For 8 films with (001) faces, we calculated the band gap, ionisation energy and electron affinity with PBEsol, using Quantum ESPRESSO 7.5, and the results are collected in the table below. The crystal structures used here had been relaxed beforehand with a different method, PBE.

| crystal | crystal structure | film | band gap (eV) | ionisation energy (eV) | electron affinity (eV) |
|---|---|---|---|---|---|
| TiS2(001) | Fd-3m | 9.8 Å | 0.147 | 5.956 | 5.81 |
| CdSe2(001) | Pa-3 | 13.5 Å | 0.530 | 4.976 | 4.45 |
| Sc2AlN3(001) | Immm | 18.5 Å | 0.636 | 3.414 | 2.78 |
| SnSe(001) | rock salt | 6.0 Å | 0.682 | 4.246 | 3.56 |
| ZrGeSO3(001) | – | 11 Å, S at the surface | 1.053 | 6.044 | 4.99 |
| KNaTe(001) | Pnma | 9.4 Å | 1.808 | 3.509 | 1.70 |
| KF(001) | rock salt | 13.6 Å | 5.276 | 6.029 | 0.75 |
| MgF2(001) | rutile | 10.8 Å | 6.045 | 7.881 | 1.84 |

Among these crystals, TiS2(001) has the largest electron affinity at 5.81 eV, while KF(001) has the smallest at 0.75 eV. In general, the band gap is smaller where the electron affinity is larger, although the trend is not strict. An exception is ZrGeSO3(001): its electron affinity is larger than that of Sc2AlN3(001) (4.99 eV against 2.78 eV), yet its band gap is larger (1.053 eV against 0.636 eV).